Calculated volume per atom, elastic constant C13 and elastic constant C12 of crystals that contain indium

In the table, 15 crystals that contain indium are listed together with their volume per atom, elastic constant C13 and elastic constant C12, obtained from PBE+D3 calculations performed in CP2K 2026.2.

```
crystal            volume per atom (Å³)  C13 (GPa)  C12 (GPa)
In2BP3 (I-4m2)                     20.5      59.67      32.75
AlInCu2Te4 (I-4)                   28.9      43.70      44.73
GaInS3 (R3c)                       20.4      43.17      79.06
AlInP2 (R3m)                       23.2      38.49      46.51
LiIn2AgSe4 (I-4)                   26.9      37.80      36.63
AlInAsP (P3m1)                     24.5      33.63      44.62
Ga3In2As4P (R3m)                   25.1      30.90      38.06
AlIn3SbAs3 (P3m1)                  29.3      27.23      38.37
Sr2Zn4InTl (R-3m)                  23.3      26.31      25.05
InP (R-3m)                         26.3      25.99      34.59
InAlSb2 (R3m)                      32.7      24.38      29.34
GaIn2Sb3 (P3m1)                    33.9      23.74      27.36
AlInBi2 (R3m)                      36.0      22.76      27.13
In2SeS (P-3m1)                     28.5      15.27      22.72
GaInS2 (P6_3mc)                    24.2      12.98      25.97
```

The elastic constants C12 range from 22.72 GPa for In2SeS to 79.06 GPa for GaInS3. The elastic constants C12 roughly follow the elastic constants C13, with the higher elastic constants C12 found mostly among the crystals of higher elastic constant C13. A counterexample is In2BP3, whose elastic constant C13 (59.67 GPa) is higher than that of AlInAsP (33.63 GPa) but whose elastic constant C12 (32.75 GPa) is lower than the value for AlInAsP (44.62 GPa). AlInCu2Te4 and GaInS3 have nearly the same elastic constant C13 (43.70 GPa and 43.17 GPa) but clearly different elastic constants C12 (44.73 GPa and 79.06 GPa).